## A table of mean nearest-neighbour distance, density of states near the Fermi level, formation energy and density for crystals of space group C2/m

For 10 crystals of space group C2/m, the mean nearest-neighbour distance, density of states near the Fermi level, formation energy and density were computed with rev-vdW-DF2 in VASP, and the results appear in the table.

```
crystal  mean nearest-neighbour distance (Å)  DOS within 0.2 eV of the Fermi level (states/eV per atom)  formation energy (eV/atom)  density (g/cm³)
Ti2Mo3                                 2.686                                                        1.1                      -0.088            8.118
PtMoTe4                                2.721                                                        0.5                      -0.125            8.622
SiSeI2                                 2.531                                                        0.4                      -0.158            4.779
PdSb2S6                                2.389                                                        0.3                      -0.219            4.635
PtMoSe4                                2.546                                                        0.5                      -0.271            7.956
Cd2TeSe                                2.834                                                        0.2                      -0.283            6.440
PtSbS3                                 2.493                                                        0.3                      -0.289            6.529
TiPtSe4                                2.553                                                        0.3                      -0.677            7.110
HfWS4                                  2.458                                                        0.5                      -1.126            6.977
ScBN2                                  1.651                                                        0.1                      -1.257            3.782
```

Among these crystals, Cd2TeSe had the largest mean nearest-neighbour distance, at 2.834 Å, and ScBN2 the smallest, at 1.651 Å. Crystals with a larger mean nearest-neighbour distance mostly had a higher density as well.

Not every pair followed this tendency. Cd2TeSe had the larger mean nearest-neighbour distance (2.834 Å against 2.546 Å for PtMoSe4), yet its density was lower: 6.440 g/cm³ against 7.956 g/cm³. A similar departure appeared when SiSeI2 was set beside HfWS4. Although the mean nearest-neighbour distance of SiSeI2 was larger, at 2.531 Å to 2.458 Å, its density was lower, at 4.779 g/cm³ against 6.977 g/cm³. The mean nearest-neighbour distance hardly separated SiSeI2 from PtMoSe4 (2.531 Å against 2.546 Å). The density did, at 4.779 g/cm³ against 7.956 g/cm³.